### Calculated maximum atomic spin moment and density for crystals of space group P2/m

Below are maximum atomic spin moment and density for 18 crystals of space group P2/m. All numbers come from PBEsol calculations run in the unnamed plane-wave code.

| crystal | max. spin moment of an atom (μB) | density (g/cm³) |
|---|---|---|
| MgCoPt2O4 | 0.141 | 10.617 |
| FeNiP4 | 0.571 | 5.121 |
| HfTiMo2O8 | 0.949 | 6.661 |
| TiNb5Co8Ag2 | 0.995 | 9.209 |
| La2Fe3Ru3Si4 | 1.359 | 7.769 |
| Lu2Fe3Ru3Si4 | 1.380 | 8.985 |
| NbVAs2Cl2 | 1.391 | 5.309 |
| VNiI2F | 1.809 | 6.016 |
| In4Co7Au | 1.916 | 10.703 |
| CrMoSb4 | 2.498 | 7.820 |
| MnCr3As4 | 2.515 | 6.984 |
| Fe5Co2Ni3 | 2.518 | 8.836 |
| Fe9CoPt2 | 2.746 | 10.917 |
| Fe3Cu4Pd3Pt2 | 3.091 | 11.995 |
| Mn4Fe3Pd3Pt2 | 3.265 | 11.257 |
| Li2FeCoO4 | 3.546 | 4.781 |
| PrSmO3 | 5.102 | 7.910 |
| CsEuGa4H4 | 6.472 | 5.548 |

No clear relation between density and maximum atomic spin moment shows up in this table.